Each row is one of 13 crystals of space group Pm-3m, and the columns give the Debye temperature and linear thermal expansion coefficient at 300 K. The numbers are calculated, using PET-OMAD-S as implemented in UPET 0.3.1.

<table>
<tr><th>crystal</th><th>elastic Debye temperature (K)</th><th>linear thermal expansion at 300 K (×10⁻⁶/K)</th></tr>
<tr><td>Rb3KCl4</td><td>184.85</td><td>39.16</td></tr>
<tr><td>La3YSe4</td><td>191.97</td><td>16.30</td></tr>
<tr><td>K8Se3S</td><td>196.00</td><td>31.98</td></tr>
<tr><td>Li3AgBr4</td><td>220.61</td><td>31.88</td></tr>
<tr><td>NiPt3Si8</td><td>245.08</td><td>10.17</td></tr>
<tr><td>CsK3F4</td><td>253.09</td><td>34.18</td></tr>
<tr><td>Y3ScSb4</td><td>262.17</td><td>10.86</td></tr>
<tr><td>Sr3PbO</td><td>269.25</td><td>17.00</td></tr>
<tr><td>Li8TeS3</td><td>430.95</td><td>29.53</td></tr>
<tr><td>Sc3PbC</td><td>435.71</td><td>9.32</td></tr>
<tr><td>Mg8Si3Ge</td><td>495.13</td><td>14.10</td></tr>
<tr><td>CoNi3Si8</td><td>535.67</td><td>9.95</td></tr>
<tr><td>Ti3GaN4</td><td>866.32</td><td>4.93</td></tr>
</table>

Of all the crystals here, Rb3KCl4 has the largest linear thermal expansion coefficient at 300 K, at 39.16 ×10⁻⁶/K, and Ti3GaN4 has the smallest, at 4.93 ×10⁻⁶/K. In general, a higher Debye temperature comes with a smaller linear thermal expansion coefficient at 300 K in this table, with some exceptions. Not every pair fits. For CsK3F4 the Debye temperature is 253.09 K and for La3YSe4 it is 191.97 K, so CsK3F4 is ahead there. Its linear thermal expansion coefficient at 300 K, however, is larger: 34.18 ×10⁻⁶/K for CsK3F4, 16.30 ×10⁻⁶/K for La3YSe4. Li8TeS3 (430.95 K) and Sc3PbC (435.71 K) are close in Debye temperature. In linear thermal expansion coefficient at 300 K they are clearly apart, at 29.53 ×10⁻⁶/K and 9.32 ×10⁻⁶/K. If we split the table, the 3 crystals that contain potassium average 35.11 ×10⁻⁶/K in linear thermal expansion coefficient at 300 K, and the others average 15.40 ×10⁻⁶/K.